## Crystals with the rock-salt structure, computed density of states near the Fermi level and Fermi velocity

The table lists density of states near the Fermi level and Fermi velocity for 12 crystals with the rock-salt structure. All values were calculated with LDA in FLEUR. The crystal structures were relaxed beforehand with PBEsol, a different method.

| crystal | DOS within 0.2 eV of the Fermi level (states/eV per atom) | mean Fermi velocity (×10⁵ m/s) |
|---|---|---|
| PrAs | 6.277 | 0.348 |
| MnS | 0.749 | 5.344 |
| CoSi | 0.720 | 4.398 |
| LaTe | 0.699 | 6.300 |
| AgF | 0.651 | 1.884 |
| ZrSb | 0.645 | 5.989 |
| LaSe | 0.608 | 6.704 |
| HgTe | 0.560 | 8.797 |
| VC | 0.552 | 4.730 |
| ScS | 0.509 | 7.459 |
| LuS | 0.402 | 9.820 |
| GaTe | 0.400 | 11.445 |

A higher density of states near the Fermi level mostly goes with a lower Fermi velocity. MnS and AgF break the trend. The density of states near the Fermi level is higher for MnS (0.749 states/eV per atom) than for AgF (0.651 states/eV per atom). The Fermi velocity is higher for MnS (5.344 ×10⁵ m/s) than for AgF (1.884 ×10⁵ m/s). A further exception follows. LaTe has a higher density of states near the Fermi level than VC (0.699 states/eV per atom against 0.552 states/eV per atom). Its Fermi velocity is higher (6.300 ×10⁵ m/s against 4.730 ×10⁵ m/s).